Computed minimum optical phonon frequency and Poisson's ratio of selected crystals of space group P4/mmm

For 16 crystals of space group P4/mmm, the minimum optical phonon frequency and Poisson's ratio given here were calculated with MACE-MPA-0, using MACE.

```
crystal,min. optical phonon at Γ (cm⁻¹),Poisson's ratio
CaRuSO2,-217,0.336
CoRuSi2,121,0.350
TiVSi2,26,0.321
NaLaRu2O6,10,0.374
LaGa5Co,32,0.217
Mn2ReSnC,50,0.294
Nb2AgRu,67,0.331
TiTa2VC4,126,0.232
PtRhW6,59,0.384
Ta2MnFe,97,0.319
TiCdSeO2,-238,0.282
FeNi5PdRe,108,0.307
Ba3HfPb2O9,49,0.266
Co4Ni5Mo3,85,0.307
HfCrCN,161,0.233
GaAuTeSe,-52,0.326
```

The Poisson's ratio is highest for PtRhW6 and lowest for LaGa5Co, with values of 0.384 and 0.217. The minimum optical phonon frequency does not follow the Poisson's ratio in any clear way here. The 3 crystals that contain carbon have a mean Poisson's ratio of 0.253, and the others one of 0.317. CaRuSO2 and Nb2AgRu have nearly the same Poisson's ratio, 0.336 and 0.331, but clearly different minimum optical phonon frequencies, -217 cm⁻¹ and 67 cm⁻¹. In the table of phonon frequencies, a negative value stands for an imaginary frequency. It indicates that the structure is not stable in this form. The calculations say nothing about whether all of these crystals can be made. A number of them are known only in theory.